**Computed density and mean nearest-neighbour distance, crystals that contain germanium**

For 19 crystals that contain germanium I calculated the density and mean nearest-neighbour distance with PBE, using the unnamed plane-wave code. The results are in the table. Mean atomic mass is taken from the formula and is not an output of the runs.

| crystal | density (g/cm³) | mean atomic mass (u) | mean nearest-neighbour distance (Å) |
|---|---|---|---|
| Ge2Bi2Te5 (Cm) | 6.6 | 133.47 | 2.88 |
| GePb2 (I-4m2) | 7.3 | 162.34 | 2.85 |
| Sc2Ge2Te5 (Cm) | 5.5 | 97.02 | 2.84 |
| GeSn3 (P-4m2) | 5.3 | 107.19 | 2.76 |
| Hf3Ge2 (P6_3/mmc) | 10.0 | 136.15 | 2.64 |
| W2MoSi4Ge2 (Imm2) | 9.4 | 80.14 | 2.61 |
| ZrPd6Si3Ge3 (P-6m2) | 8.2 | 79.38 | 2.53 |
| Fe3Co4Ni2Ge3 (P-3m1) | 8.6 | 61.55 | 2.47 |
| PdPt5Si5Ge (Pm) | 11.9 | 107.91 | 2.46 |
| Si2GeSn (Pm) | 4.1 | 61.88 | 2.45 |
| CoPt5Si5Ge (Pm) | 11.9 | 103.95 | 2.43 |
| Ti3Co2NiSiGe2 (Pm) | 6.7 | 54.83 | 2.42 |
| Si3Ge4Pb2C (Cm) | 6.1 | 80.12 | 2.39 |
| Si3Ge3Pb2C2 (R3m) | 6.0 | 74.06 | 2.21 |
| ZnGeO3 (C2/m) | 5.6 | 37.20 | 1.87 |
| FeGeO3 (C2/c) | 4.8 | 35.29 | 1.82 |
| Ti2GeO6 (C2) | 2.7 | 29.37 | 1.78 |
| GePN3 (Amm2) | 4.0 | 29.12 | 1.70 |
| HfSi2GeO8 (C2) | 3.3 | 36.27 | 1.67 |

The mean nearest-neighbour distance ranges from 1.67 Å for HfSi2GeO8 to 2.88 Å for Ge2Bi2Te5. On the whole, the mean atomic mass is higher where the mean nearest-neighbour distance is larger. ZrPd6Si3Ge3 and CoPt5Si5Ge go against this. ZrPd6Si3Ge3 has the larger mean nearest-neighbour distance of the two, 2.53 Å compared with 2.43 Å, but its mean atomic mass, 79.38 u, is lower than the 103.95 u of CoPt5Si5Ge. Likewise, Fe3Co4Ni2Ge3 does not follow the trend when set against Si3Ge4Pb2C: with 2.47 Å its mean nearest-neighbour distance is larger than the 2.39 Å of Si3Ge4Pb2C, and still its mean atomic mass is lower (61.55 u vs. 80.12 u). Hf3Ge2 and W2MoSi4Ge2 have nearly the same mean nearest-neighbour distance (2.64 Å and 2.61 Å) but clearly different mean atomic masses: 136.15 u and 80.14 u.

These are calculated results only. They do not show whether all the crystals can be made, and some have never existed except on paper.